Calculations with r2SCAN, run in VASP, supply the densities of states near the Fermi level of the 11 crystals that contain nitrogen in the table. A prior relaxation with PBEsol supplies the crystal structures for these calculations. Unlike the other columns, the mean atomic mass needs no calculation, since the formula fixes it.

```json
[
  {"crystal": "ZrTi2NbN4 (P2/m)", "DOS within 0.2 eV of the Fermi level (states/eV per atom)": 0.40, "mean atomic mass (u)": 41.99},
  {"crystal": "Mg4MoN4 (P-43m)", "DOS within 0.2 eV of the Fermi level (states/eV per atom)": 0.10, "mean atomic mass (u)": 27.69},
  {"crystal": "ZrW2MoN4 (P2/m)", "DOS within 0.2 eV of the Fermi level (states/eV per atom)": 0.40, "mean atomic mass (u)": 76.36},
  {"crystal": "HfMoN2 (Pnnm)", "DOS within 0.2 eV of the Fermi level (states/eV per atom)": 0.41, "mean atomic mass (u)": 75.61},
  {"crystal": "TaMoN (P4/nmm)", "DOS within 0.2 eV of the Fermi level (states/eV per atom)": 0.24, "mean atomic mass (u)": 96.97},
  {"crystal": "Al4SbAsN2 (P3m1)", "DOS within 0.2 eV of the Fermi level (states/eV per atom)": 0.26, "mean atomic mass (u)": 41.58},
  {"crystal": "W2N (I4_1/amd)", "DOS within 0.2 eV of the Fermi level (states/eV per atom)": 0.53, "mean atomic mass (u)": 127.23},
  {"crystal": "GdN (rock salt)", "DOS within 0.2 eV of the Fermi level (states/eV per atom)": 0.03, "mean atomic mass (u)": 85.63},
  {"crystal": "Ta3NbN4 (Imm2)", "DOS within 0.2 eV of the Fermi level (states/eV per atom)": 0.03, "mean atomic mass (u)": 86.47},
  {"crystal": "VN (P-62m)", "DOS within 0.2 eV of the Fermi level (states/eV per atom)": 0.25, "mean atomic mass (u)": 32.47},
  {"crystal": "ZrWN2 (P4/mmm)", "DOS within 0.2 eV of the Fermi level (states/eV per atom)": 0.50, "mean atomic mass (u)": 75.77}
]
```

Of the crystals in the table, 3 contain tungsten. Their mean density of states near the Fermi level is 0.48 states/eV per atom, against 0.21 states/eV per atom for the remainder. The mean atomic mass and the density of states near the Fermi level show no clear relation in this table.